## The bulk modulus and transverse speed of sound of crystals that contain mercury

Using the unnamed code and PBEsol, I worked out the bulk modulus and transverse speed of sound of 10 crystals that contain mercury. The results are gathered in the table. The mean atomic mass in the table follows from the formula alone, not from any calculation.

```
crystal      structure  bulk modulus (GPa)  transverse speed of sound (km/s)  mean atomic mass (u)
Na4Zn3HgAs4      I-42m                40.6                               1.9                  65.7
HgCdTe2            R3m                41.6                               1.4                 142.1
ZnCd2HgTe4          Cm                43.3                               1.6                 125.1
Hg4Te3Se         P-4m2                44.1                               1.3                 158.0
HgSe          wurtzite                51.1                               1.3                 139.8
Cd5HgSe3S3        P3m1                56.1                               1.7                  91.3
CuAgHgSnSe4        I-4                58.0                               1.6                 100.8
InHgPSe            R3m                58.7                               1.8                 106.3
Zn3Hg2Se5         Imm2                58.8                               1.8                  99.2
CaHgO2            R-3m                75.0                               1.7                  68.2
```

The transverse speed of sound and the mean atomic mass largely move against each other: the higher the one, the lower the other, as a rule. The rule does not hold for InHgPSe compared with Cd5HgSe3S3. Its transverse speed of sound is higher (1.8 km/s versus 1.7 km/s), but its mean atomic mass is higher (106.3 u versus 91.3 u). A further case is Zn3Hg2Se5 compared with CaHgO2. Here Zn3Hg2Se5 has the higher transverse speed of sound (1.8 km/s, against 1.7 km/s for CaHgO2), and still its mean atomic mass of 99.2 u is higher than the 68.2 u I obtained for CaHgO2. Splitting the table in two, I get a mean transverse speed of sound of 1.4 km/s for the 3 crystals that contain tellurium and of 1.7 km/s for the rest.